Mean nearest-neighbour distances for a set of crystals of space group R3m

I run CHGNet 0.3.0 calculations in the chgnet package for 13 crystals of space group R3m, and the table shows the resulting mean nearest-neighbour distances. Unlike the other columns, the mean atomic mass follows directly from the formula.

```
crystal,mean atomic mass (u),mean nearest-neighbour distance (Å)
InAlSb2,96.33,2.76
GaAlSb2,85.06,2.68
MgCdTeS,74.09,2.62
Co3Ni4Pd8Pt,91.13,2.59
Al4GaSbAs4,59.91,2.50
GaAlAs2,61.64,2.48
AlGaIn2P4,56.28,2.44
GaAlP2,39.66,2.38
ZnS,48.72,2.36
NiS,45.38,2.23
LiMnO2,23.47,2.08
Cs2CdSeSO6,53.20,1.99
GaAlN2,31.18,1.92
```

Crystals with a higher mean atomic mass mostly have a larger mean nearest-neighbour distance as well, though not without exception. Against this tendency, Cs2CdSeSO6 has a higher mean atomic mass than GaAlP2 (53.20 u against 39.66 u) and yet a smaller mean nearest-neighbour distance (1.99 Å against 2.38 Å). The mean nearest-neighbour distance is largest for InAlSb2, at 2.76 Å, and smallest for GaAlN2, at 1.92 Å.